Table of degree of spin polarisation near the Fermi level, net spin moment per atom and density of states near the Fermi level for crystals that contain nickel

Here 7 crystals that contain nickel are listed with degree of spin polarisation near the Fermi level, net spin moment per atom and density of states near the Fermi level. These values were calculated in VASP with PBE. These calculations start from structures relaxed with PBEsol.

| crystal | structure | degree of spin polarisation (%) | net moment per atom (μB) | DOS within 0.2 eV of the Fermi level (states/eV per atom) |
|---|---|---|---|---|
| CoNiB | Fmmm | 19.64 | 0.2 | 0.80 |
| FeNi | C2/m | 59.73 | 1.6 | 0.90 |
| Co2NiPt | Cmmm | 67.74 | 1.1 | 1.08 |
| CoNiPt2 | Pmmm | 50.25 | 0.8 | 1.16 |
| NiAg | I4_1/amd | 53.60 | 0.1 | 1.18 |
| FeCoNi6 | P4/mmm | 75.60 | 1.0 | 1.26 |
| AlNi6Pt | P4/mmm | 55.97 | 0.3 | 1.40 |

The table shows a tendency. As the net spin moment per atom grows, the degree of spin polarisation near the Fermi level mostly grows as well. The tendency fails for FeNi and FeCoNi6. The net spin moment per atom is 1.6 μB for FeNi and 1.0 μB for FeCoNi6. The degree of spin polarisation near the Fermi level is 59.73 % for FeNi and 75.60 % for FeCoNi6, so that of FeNi is lower. At 1.6 μB, FeNi has the largest net spin moment per atom in the table. At the other end stands NiAg, with 0.1 μB.